For 6 point defects in crystals that contain tantalum I calculated the gap between filled and empty levels and maximum atomic spin moment with LDA, using Quantum ESPRESSO. The results are in the table below.

| crystal | crystal structure | defect | gap between filled and empty levels (eV) | max. spin moment of an atom (μB) |
|---|---|---|---|---|
| Ta2O5 | Cmmm | N-doped, cell of 28 atoms | 0.693 | 0.475 |
| Rb3TaO8 | I-42m | F-doped, cell of 24 atoms | 0.482 | 0.209 |
| TaNbO5 | Pm | N-doped, cell of 28 atoms | 0.434 | 0.539 |
| Li2TaNbO6 | R3 | Nb vacancy, cell of 39 atoms | 0.000 | 0.797 |
| Li2TaSbO6 | R3 | Sb vacancy, cell of 39 atoms | 0.000 | 0.768 |
| Li7TaO6 | R3 | 14.3% Ni | 0.000 | 0.889 |

Crystals with a larger maximum atomic spin moment mostly have a smaller gap between filled and empty levels, though not in every case. One exception is N-doped Ta2O5: its maximum atomic spin moment is larger than that of F-doped Rb3TaO8 (0.475 μB against 0.209 μB), yet its gap between filled and empty levels is larger (0.693 eV against 0.482 eV). The 3 crystals that contain lithium have a mean gap between filled and empty levels of 0.000 eV. The others average 0.536 eV.